Calculations with PBEsol in VASP gave the band gaps of 14 crystals that contain oxygen shown in the table. Before the property calculations, each structure was relaxed with PBE. The mean atomic mass is not a calculated result. It follows from the chemical formula.

```
crystal                 mean atomic mass (u)  band gap (eV)
La4ZrHf3O14 (R-3m)                        64          4.133
BaSb2O6 (P-31m)                           53          2.776
Ca2TiSiO6 (P4/mmm)                        25          2.164
Li7AgO4 (R-3m)                            18          2.139
Sr2TaSbO6 (I4/m)                          57          1.807
ZrHfTi2N4O2 (P1)                          45          1.648
KSrHfBiO6 (F-43m)                         61          1.243
TaNbAl2Pb4O12 (I4/mmm)                    67          1.162
BaSrRuPbO6 (I-4)                          63          0.000
RhIr3O8 (P2/m)                            67          0.000
Sr2RuSnO6 (P4/mmm)                        49          0.000
SrFeO2 (P4/mmm)                           44          0.000
LiFeO2 (R3m)                              24          0.000
BaLaCu2O6 (P4/mmm)                        50          0.000
```

Band gap and mean atomic mass show no clear relation in this table. Mean band gap: 2.341 eV for the 3 crystals that contain hafnium, 0.913 eV for the rest.

Band gaps from PBEsol generally underestimate measured values. Not all of these crystals are necessarily makeable. The calculations do not address this, and some crystals exist only on paper.